### Table of volume per atom and band gap for crystals that contain sodium

For each of 14 crystals that contain sodium, the volume per atom and band gap were calculated with PBE using SIESTA 5.4.2 and are given in the table below.

```
crystal        structure  volume per atom (Å³)  band gap (eV)
Na4P3Br3            Imm2                 37.70          1.487
Na3LiI4            Pm-3m                 33.08          3.840
NaMgSb            P4/nmm                 27.99          1.049
NaBr           rock salt                 27.61          4.191
Na3VSb2Cl2          Fmm2                 26.97          0.000
Na3S2O                P3                 19.87          1.014
KNaH2             P4/mmm                 19.12          2.472
Na2HCl            P4/mbm                 19.00          2.786
NaCuH2S2            Pccm                 16.60          1.755
Na2GeO3           Cmc2_1                 14.57          2.801
NaO                P-62m                 12.93          1.681
NaCuO       half-Heusler                 12.89          0.000
NaVZnO4             Cmcm                 12.36          3.287
Na2MgC2O6            R-3                 10.91          4.310
```

Na4P3Br3 has the largest volume per atom in the table, 37.70 Å³, and Na2MgC2O6 the smallest, 10.91 Å³. No clear relation between the band gap and the volume per atom is apparent in these data. For the 6 crystals that contain oxygen, the mean volume per atom is 13.92 Å³, compared with 26.01 Å³ for the others.